## Computed mean nearest-neighbour distance and band gap for films that contain gallium

For 12 films that contain gallium, we calculated mean nearest-neighbour distance and band gap with r2SCAN in VASP. The results are in the table.

```
crystal            crystal structure    film  mean nearest-neighbour distance (Å)  band gap (eV)
LuGa3(111)                Cu3Au type   9.6 Å                               2.8692           0.00
Ga2Te5(100)                     I4/m   3.9 Å                               2.6765           0.00
SrAl2GaAs(11-20)                P3m1   6.4 Å                               2.6573           0.00
Ga2Au(111)              antifluorite  14.0 Å                               2.6272           0.00
Ga3Sb2As(100)                  I-4m2   4.2 Å                               2.5128           1.00
Al3GaBiAs3(11-20)                R3m   6.2 Å                               2.4806           0.28
GaAs(11-20)                 wurtzite   8.1 Å                               2.4226           1.73
Ga5As4P(100)                    Imm2   6.0 Å                               2.4027           0.55
GaInP2(11-20)                   P3m1   6.0 Å                               2.3809           1.35
Ga2AsP(11-20)                    R3m   3.9 Å                               2.3176           2.03
Ga2AsN(11-20)                    R3m   7.2 Å                               2.0410           0.80
Ga2PN(11-20)                     R3m   7.0 Å                               2.0098           1.32
```

- A larger band gap tends to go with a smaller mean nearest-neighbour distance.
- GaAs(11-20) is an exception. Its band gap is larger than that of Ga2AsN(11-20) (1.73 eV against 0.80 eV), but its mean nearest-neighbour distance is larger (2.4226 Å against 2.0410 Å).
- A further case is Ga3Sb2As(100) against Ga5As4P(100). With 1.00 eV, Ga3Sb2As(100)'s band gap is larger than the 0.55 eV of Ga5As4P(100). Even so, Ga3Sb2As(100)'s mean nearest-neighbour distance of 2.5128 Å is larger than the 2.4027 Å of Ga5As4P(100).